Listed below are 9 crystals of space group P4/mmm with their density and mean nearest-neighbour distance, as calculated with optB88-vdW+U in VASP.

| crystal | density (g/cm³) | mean nearest-neighbour distance (Å) |
|---|---|---|
| CeSnO4 | 7.031 | 2.2843 |
| Ba2SnPbO6 | 7.464 | 2.2780 |
| Ba2HfPbO6 | 8.114 | 2.2757 |
| KSrZr2O6 | 4.612 | 2.2563 |
| KSrHf2O6 | 6.786 | 2.2359 |
| Sr2ZrSnO6 | 5.676 | 2.2222 |
| Sr2NbSnO6 | 5.786 | 2.2147 |
| KSrNb2O6 | 5.178 | 2.1788 |
| KSrTi2O6 | 4.271 | 2.1379 |

A larger mean nearest-neighbour distance mostly went together with a higher density. The tendency did not hold for KSrZr2O6 and Sr2NbSnO6. With a larger mean nearest-neighbour distance (2.2563 Å against 2.2147 Å), KSrZr2O6 nevertheless had the lower density of the two (4.612 g/cm³ against 5.786 g/cm³).